Table of effective hole mass and effective electron mass for crystals that contain germanium

Here we look at 10 crystals that contain germanium. Their effective hole mass and effective electron mass were calculated in GPAW 26.7.0 with GLLB-SC, and the table below shows the results. All calculations start from structures that were relaxed with PBE in a previous step. Unlike the other columns, the mean atomic mass was not calculated but simply follows from the formula of each crystal.

| crystal | structure | hole mass (mₑ) | mean atomic mass (u) | electron mass (mₑ) |
|---|---|---|---|---|
| Ge4SnTe4S | Cm | 0.17 | 95 | 0.19 |
| Si3Ge | P2/m | 0.22 | 39 | 0.27 |
| Si3Ge3N8 | Pm | 1.47 | 30 | 0.36 |
| Cs2GePbI6 | P4/mmm | 0.15 | 131 | 0.21 |
| Zn2SiGeN4 | Pc | 0.69 | 36 | 0.25 |
| SiGeO4 | Cmmm | 1.57 | 27 | 0.37 |
| GeSnSb4Se8 | P1 | 0.20 | 94 | 0.21 |
| SiGe3O8 | Immm | 1.56 | 31 | 0.31 |
| Mg2SiGeN4 | Pc | 1.89 | 26 | 0.33 |
| Zn2GeSnN4 | Pc | 0.35 | 47 | 0.13 |

Crystals with a higher mean atomic mass tend to have a smaller effective hole mass. Not every pair follows the trend. Compare SiGe3O8 and Si3Ge3N8: the mean atomic mass is 31 u for SiGe3O8 and 30 u for Si3Ge3N8, while the effective hole mass is 1.56 mₑ and 1.47 mₑ, so here the effective hole mass is larger for the crystal whose mean atomic mass is higher. The effective hole mass ranges from 0.15 mₑ for Cs2GePbI6 up to 1.89 mₑ for Mg2SiGeN4. The calculations cannot tell us whether each of these crystals can be made, and a few of them exist only on paper.